## Table of band gaps, crystals of space group C2

For 10 crystals of space group C2, the band gaps were calculated in CP2K with PBE. The results are tabulated here. The crystal structures were relaxed beforehand with PBEsol. The column of mean atomic mass comes from the chemical formula alone.

```
crystal        mean atomic mass (u)  band gap (eV)
Ga2CdSe2S2                    67.70          1.750
LaLuTa2O8                     66.98          3.966
ZnCd2S3                       64.40          1.371
Al5Ga2As7                     57.06          1.532
ZrHfTi2O8                     41.12          2.536
Li4TaNb2BiO12                 39.77          1.635
B3BiO6                        33.74          3.904
YScSi2O7                      27.46          4.748
ScGaSi2O7                     25.71          4.199
AlGaP2O8                      23.89          4.911
```

For AlGaP2O8 the band gap is 4.911 eV, the largest band gap listed. For ZnCd2S3 it is 1.371 eV, the smallest band gap listed. A higher mean atomic mass mostly goes with a smaller band gap in this table.

LaLuTa2O8 runs against this: its mean atomic mass is higher than that of Li4TaNb2BiO12 (66.98 u against 39.77 u), yet its band gap is larger (3.966 eV against 1.635 eV). Likewise, Ga2CdSe2S2 has a higher mean atomic mass than ZnCd2S3 (67.70 u, 64.40 u), and still its band gap of 1.750 eV is larger than the 1.371 eV found for ZnCd2S3. Similar mean atomic mass, different band gap: Ga2CdSe2S2 with 67.70 u and 1.750 eV, LaLuTa2O8 with 66.98 u and 3.966 eV. Whether each crystal can actually be made is not settled by these calculations. Some are known only on paper.